## Calculated bulk modulus, volume per atom and minimum optical phonon frequency of crystals of space group P2/m

We look at the bulk modulus, volume per atom and minimum optical phonon frequency of 11 crystals of space group P2/m. The numbers are calculated, not measured. The method is PET-OMAD-S, and the program is UPET 0.3.1.

| crystal | bulk modulus (GPa) | volume per atom (Å³) | min. optical phonon at Γ (cm⁻¹) |
|---|---|---|---|
| TaW3O8 | 280.42 | 11.15 | 88.9 |
| TiPd2PtGe2 | 160.92 | 14.96 | 36.6 |
| ZrPd2PtGe2 | 146.10 | 16.03 | 20.7 |
| HfW3O8 | 256.32 | 11.39 | 77.8 |
| HfTi7N8 | 263.37 | 9.56 | 131.7 |
| YIn5N6 | 160.64 | 12.87 | 100.7 |
| BaCaMg4As4 | 47.82 | 24.81 | 82.3 |
| Cd8Se5S3 | 73.27 | 21.38 | 29.9 |
| Y6ScAlN8 | 172.06 | 13.17 | −55.4 |
| Pt8Si3Ge | 211.37 | 15.55 | 47.7 |
| HfPd2PtGe2 | 153.23 | 15.87 | 38.4 |

Look at the volume per atom and the bulk modulus side by side. Where the volume per atom is larger, the bulk modulus is mostly lower. One exception is Pt8Si3Ge against YIn5N6. Pt8Si3Ge has the larger volume per atom (15.55 Å³ against 12.87 Å³). Yet its bulk modulus is higher: 211.37 GPa against 160.64 GPa. The highest bulk modulus in the table is that of TaW3O8. The lowest is that of BaCaMg4As4. The mean bulk modulus is 224.31 GPa for the 3 crystals that contain hafnium. It is 156.57 GPa for the others. Down one group, in the series TiPd2PtGe2 160.92 GPa, ZrPd2PtGe2 146.10 GPa, HfPd2PtGe2 153.23 GPa, the bulk modulus does not follow a single direction. The table lists negative phonon frequencies. By convention, a negative value here marks an imaginary frequency. The structure in this form is therefore not stable.